Point defects in crystals that contain cadmium, calculated distance to the site's neighbours and change in volume per atom

6 point defects in crystals that contain cadmium. Columns: distance to the site's neighbours and change in volume per atom. Values calculated with PBE, run in CP2K.

| crystal | crystal structure | defect | mean distance to neighbours (Å) | change in volume (%) |
|---|---|---|---|---|
| HgCdTe2 | P-4m2 | 12.5% In | 2.9028 | 0.8 |
| Zn4CdTeS4 | R3m | 25% Ga | 2.4409 | 4.1 |
| CdO | wurtzite | La-doped, cell of 36 atoms | 2.3072 | 1.5 |
| Cd2Ni3Sn2 | C2/m | 10% In | 2.7123 | -0.1 |
| CaZnCd | Ima2 | 25% Au | 3.0960 | -2.5 |
| Cd2SeS | P4/mmm | 25% As | 2.8487 | 1.5 |

The largest distance to the site's neighbours belongs to CaZnCd with 25% Au (3.0960 Å) and the smallest to La-doped CdO (2.3072 Å). Crystals with a larger change in volume per atom mostly have a smaller distance to the site's neighbours. Counterexample: change in volume per atom of HgCdTe2 with 12.5% In is larger than that of Cd2Ni3Sn2 with 10% In (0.8 %, -0.1 %), yet the distance to the site's neighbours of HgCdTe2 with 12.5% In is larger (2.9028 Å, 2.7123 Å).